The following values of the substitution energy and distance to the site's neighbours refer to 11 point defects in crystals that contain silicon and were obtained from PBEsol calculations performed with VASP.

| crystal | crystal structure | defect | substitution energy (eV) | mean distance to neighbours (Å) |
|---|---|---|---|---|
| Hf3Si3N8 | C2 | Ge-doped, cell of 28 atoms | 1.7 | 1.94 |
| Ti3Si3N8 | P-6 | Al-doped, cell of 28 atoms | 1.7 | 1.86 |
| Si3Ge | Pmc2_1 | In-doped, cell of 32 atoms | 1.1 | 2.54 |
| TiSi2 | Cmcm | As-doped, cell of 30 atoms | 0.6 | 2.79 |
| Si3Sn | P-4m2 | As-doped, cell of 32 atoms | 0.1 | 2.44 |
| BaSi2 | P4_332 | La-doped, cell of 24 atoms | 0.0 | 3.26 |
| Si7Ge | P-42m | P-doped, −2.25% biaxial strain in the (001) plane, cell of 32 atoms | −0.1 | 2.32 |
| Si6SnC | P1 | Al-doped, cell of 32 atoms | −0.4 | 2.51 |
| ZnCuAgSiTe4 | I-4 | Ga-doped, cell of 32 atoms | −0.7 | 2.63 |
| SrSi2 | I4_1/amd | La-doped, cell of 30 atoms | −1.0 | 3.24 |
| Si3SnC4 | P-43m | P-doped, cell of 32 atoms | −1.4 | 1.82 |

The largest distance to the site's neighbours in the table belongs to La-doped BaSi2 (3.26 Å), the smallest to P-doped Si3SnC4 (1.82 Å). No consistent relation between the substitution energy and the distance to the site's neighbours can be seen in these data. The defects are neutral, and their energies refer to atoms exchanged with the pure elements.